## Calculated work function and density of states near the Fermi level of films with (10-10) faces

In a series of SIESTA calculations with PBE, the work function and density of states near the Fermi level were determined for 13 films with (10-10) faces, and the table summarizes the outcome. The crystal structures were taken from an earlier relaxation with PBEsol.

| crystal | crystal structure | film | work function (eV) | DOS within 0.2 eV of the Fermi level (states/eV per atom) |
|---|---|---|---|---|
| V2C(10-10) | CdI2 type | 5.0 Å | 2.849 | 1.269 |
| FeNi(10-10) | R-3m | 5.7 Å | 4.191 | 1.091 |
| Y2In(10-10) | P6_3/mmc | 13.8 Å | 3.002 | 1.002 |
| VBe2(10-10) | P6_3/mmc | 3.8 Å | 4.268 | 0.793 |
| NbCu(10-10) | NiAs type | 10.3 Å | 4.550 | 0.773 |
| ScHf5(10-10) | P-62m | 19.1 Å | 2.755 | 0.760 |
| MnCrTe2(10-10) | P-3m1 | 3.5 Å | 4.247 | 0.657 |
| ScTe(10-10) | NiAs type | 7.0 Å | 3.535 | 0.648 |
| NbN(10-10) | NiAs type | 7.7 Å | 3.061 | 0.451 |
| TaNbC2(10-10) | – | 8 Å, C at the surface | 4.276 | 0.388 |
| Co2NiSi6(10-10) | P-3m1 | 9.8 Å | 4.798 | 0.379 |
| Cu(10-10) | hcp | 6.6 Å | 4.654 | 0.341 |
| ReB2(10-10) | P6_3/mmc | 7.5 Å | 4.696 | 0.301 |

Within the table, Co2NiSi6(10-10) has the largest work function, at 4.798 eV, while ScHf5(10-10) has the smallest, at 2.755 eV. The work function and the density of states near the Fermi level broadly move in opposite directions, so that crystals whose work function is larger usually have a lower density of states near the Fermi level.

One pair that departs from this trend is FeNi(10-10) and ScHf5(10-10). Although the work function of FeNi(10-10) is larger (4.191 eV compared with 2.755 eV), its density of states near the Fermi level of 1.091 states/eV per atom is higher than the 0.760 states/eV per atom found for ScHf5(10-10). Another exception is found when VBe2(10-10) is compared with NbN(10-10). With 4.268 eV against 3.061 eV, VBe2(10-10) has the larger work function of the two, yet its density of states near the Fermi level is higher, namely 0.793 states/eV per atom as opposed to 0.451 states/eV per atom for NbN(10-10).